Crystals of space group P2/m compared by minimum direct gaps

This table gives the minimum direct gaps of 8 crystals of space group P2/m. The figures were calculated, using HSE06@PBE within GPAW. Note for reference: the atomic positions and cells were relaxed with PBE before these calculations were run. The mean atomic mass in the table is not a calculated result. It follows directly from the chemical formula.

| crystal | mean atomic mass (u) | minimum direct gap (eV) |
|---|---|---|
| ZnHgPb6Te8 | 158 | 0.888 |
| ZrSi3O8 | 25 | 3.272 |
| ZnHgPb6Se8 | 134 | 1.241 |
| ZnHgPb6S8 | 110 | 1.546 |
| HfCd4SnO8 | 62 | 2.209 |
| GeSn3O8 | 46 | 2.299 |
| Si3GeO8 | 24 | 5.506 |
| NaLiIr2O4 | 60 | 3.027 |

The mean atomic mass and the minimum direct gap tend to move in opposite directions: a higher mean atomic mass mostly goes with a smaller minimum direct gap. Compare NaLiIr2O4 with GeSn3O8. The mean atomic mass is 60 u for NaLiIr2O4 and 46 u for GeSn3O8, so NaLiIr2O4 has the higher mean atomic mass, but its minimum direct gap is larger: 3.027 eV against 2.299 eV. Consider ZnHgPb6S8 1.546 eV, ZnHgPb6Se8 1.241 eV, ZnHgPb6Te8 0.888 eV. Here a single element moves down its group, and with each step the minimum direct gap becomes smaller. The minimum direct gap ranges from 0.888 eV for ZnHgPb6Te8 up to 5.506 eV for Si3GeO8. Averaged over the 3 crystals that contain lead, the minimum direct gap is 1.225 eV. For the remaining crystals it is 3.263 eV.

Whether all of these crystals can be made is not something these calculations reveal, and some exist only on paper.